**Calculated elastic constant C11 and volume per atom of crystals that contain manganese**

This table holds 16 crystals that contain manganese. Each row gives the elastic constant C11 and volume per atom, calculated with SevenNet-l3i5 in SevenNet.

| crystal | C11 (GPa) | volume per atom (Å³) |
|---|---|---|
| MnFeNi6 (P4/mmm) | 312.4 | 11.1 |
| MnAu3 (Cu3Au type) | 154.8 | 16.8 |
| MnFeNi (P3m1) | 362.4 | 10.5 |
| MnPt (P4/mmm) | 223.3 | 15.2 |
| MnCdS2 (P-3m1) | 100.9 | 19.4 |
| MnPtSi (half-Heusler) | 115.8 | 17.0 |
| NbMnCo3Cu3 (P-4m2) | 174.9 | 12.2 |
| MnCo9Pt2 (P-3m1) | 357.6 | 11.6 |
| Sr2MnSnO6 (P-3m1) | 116.8 | 14.7 |
| MnFeNi (I4mm) | 566.2 | 10.8 |
| MnZn3 (Cu3Au type) | 115.1 | 14.0 |
| VMnN2 (R-3m) | 433.5 | 8.8 |
| Mn3Co2Ni (P4/mmm) | 142.6 | 12.1 |
| Mn3Co3Sn2 (P4mm) | 120.1 | 13.5 |
| MnGaInO4 (R3m) | 184.6 | 12.6 |
| MnAlPb (P4/nmm) | 115.7 | 18.4 |

At the top of the volume per atom scale stands MnCdS2, with 19.4 Å³. At the bottom stands VMnN2, with 8.8 Å³. The table shows a trend. The volume per atom is usually smaller in crystals whose elastic constant C11 is higher. An exception is MnPt against Mn3Co2Ni: MnPt has the higher elastic constant C11 of the two (223.3 GPa against 142.6 GPa), yet its volume per atom of 15.2 Å³ is larger than that of Mn3Co2Ni (12.1 Å³). A similar elastic constant C11 does not mean a similar volume per atom. MnZn3 has 115.1 GPa and MnAlPb has 115.7 GPa, but the volume per atom is 14.0 Å³ for MnZn3 and 18.4 Å³ for MnAlPb. The mean volume per atom is 10.8 Å³ for the 3 crystals that contain iron and 14.3 Å³ for all others.

We cannot tell from these calculations whether all the crystals can be made. Some of them are so far only on paper.